The table gives calculated substitution energy, maximum gap near the Fermi level, change in volume per atom and distance to the site's neighbours for 11 molybdenum-doped crystals. The calculations were done in the unnamed code at the PBEsol level.

| crystal | crystal structure | defect | substitution energy (eV) | max. gap near the Fermi level (eV) | change in volume (%) | mean distance to neighbours (Å) |
|---|---|---|---|---|---|---|
| HfW2O8 | P-3m1 | Mo-doped, cell of 33 atoms | 0.589 | 3.6 | 0.1 | 1.77 |
| ScV2AgO7 | C2 | Mo-doped, cell of 33 atoms | 2.319 | 1.6 | 0.2 | 1.82 |
| YTaO4 | C2/c | Mo-doped, cell of 24 atoms | 3.730 | 2.5 | −0.2 | 1.88 |
| Ca2Nb2O7 | Fd-3m | Mo-doped, cell of 44 atoms | 3.177 | 1.1 | −0.4 | 1.94 |
| KNbO3 | P4mm | Mo-doped, cell of 30 atoms | 2.648 | 1.4 | −2.0 | 1.94 |
| TaAgO3 | R-3c | Mo-doped, cell of 40 atoms | 3.697 | 1.1 | −0.5 | 1.95 |
| Y3TaO7 | Cmcm | Mo-doped, cell of 44 atoms | 3.778 | 1.9 | −0.4 | 1.96 |
| MgTaNbO6 | P-42_1m | Mo-doped, cell of 36 atoms | 3.179 | 1.9 | −0.5 | 1.96 |
| ZnS | P6_3mc | Mo-doped, cell of 48 atoms | 3.571 | 1.5 | 0.3 | 2.31 |
| MgSe | zinc blende | Mo-doped, cell of 54 atoms | 5.082 | 1.2 | 0.0 | 2.57 |
| SrTiO3 | I4/mcm | Mo-doped, cell of 40 atoms | 7.941 | 1.6 | −1.3 | 2.67 |

When we compare the substitution energy with the distance to the site's neighbours, we see that a higher substitution energy usually comes with a larger distance to the site's neighbours. One case that goes against this is Mo-doped YTaO4 compared with Mo-doped MgTaNbO6. With a substitution energy of 3.730 eV against 3.179 eV, Mo-doped YTaO4 has the higher substitution energy, but its distance to the site's neighbours of 1.88 Å is smaller than the 1.96 Å of Mo-doped MgTaNbO6. Looking at the substitution energy, the two ends are Mo-doped SrTiO3 (7.941 eV) and Mo-doped HfW2O8 (0.589 eV). For these neutral defects, the energies assume that atoms are exchanged with the pure elements.